Below are 8 crystals of space group C2 that contain sulfur. The mean nearest-neighbour distance, Debye temperature, lattice parameter c and shear modulus shown for them are PET-MAD-S 1.6 results from UPET.

```
crystal       mean nearest-neighbour distance (Å)  elastic Debye temperature (K)   c (Å)  shear modulus (GPa)
CdCu2SnSe2S2                                2.382                         237.32  8.0883                 21.4
Cd4Hg2Te4SeS                                2.720                         151.13  6.4004                 13.0
La2TaNbS8                                   2.447                         279.93  6.1902                 27.5
In2Ag2TeS3                                  2.540                         173.75  6.1168                 12.4
In2Au2SeS3                                  2.408                         154.87  6.0699                 12.4
MgAlInTe2S2                                 2.435                         225.06  5.9662                 17.2
Nb4P4Se3S                                   2.508                         423.04  5.9248                 67.0
In2Cu2SeS3                                  2.364                         257.09  5.5755                 23.3
```

Put the Debye temperature next to the shear modulus. Where the Debye temperature is higher, the shear modulus is mostly higher as well. Not every pair follows this. For In2Ag2TeS3, the Debye temperature is 173.75 K, above the 151.13 K of Cd4Hg2Te4SeS. But the shear modulus of In2Ag2TeS3 is 12.4 GPa, which is lower than the 13.0 GPa of Cd4Hg2Te4SeS. Now split the table. 3 crystals contain tellurium. Their mean Debye temperature is 183.31 K. The others average 270.45 K. Nb4P4Se3S has the highest Debye temperature here, 423.04 K. Cd4Hg2Te4SeS has the lowest, 151.13 K.